**Computed formation energy and elastic constant C12 for a set of crystals that contain tin**

For 10 crystals that contain tin, the formation energy and elastic constant C12 were calculated with PBE using VASP 6.6.1, and the results are gathered in the following table.

```
crystal    structure  formation energy (eV/atom)  C12 (GPa)
MgSn2Se2S      P-3m1                     −0.6579         35
Rb2SnF6        P-3m1                     −2.7404         16
Si5Sn           P31m                      0.0990         42
CoRu2Sn      Heusler                      0.1689        164
SnO2        I4_1/amd                     −1.5858         64
SnSiO4      I4_1/amd                     −2.0551         53
NiCuSn        I4/mmm                     −0.1074        110
Ti2SnPbO6       P4mm                     −2.3295         34
Fe3Sn          Fm-3m                      0.0759        136
PbSnS2          R-3m                     −0.4693         27
```

Of all the crystals listed, CoRu2Sn shows the highest elastic constant C12 (164 GPa), while the lowest elastic constant C12 belongs to Rb2SnF6 (16 GPa). As a rough tendency, rather than a strict rule, the elastic constant C12 is higher for those crystals whose formation energy is higher. The comparison between PbSnS2 and SnSiO4 does not fit this picture. The formation energy of PbSnS2 is −0.4693 eV/atom, higher than the −2.0551 eV/atom of SnSiO4, but the elastic constant C12 of PbSnS2 is lower, at 27 GPa compared with 53 GPa.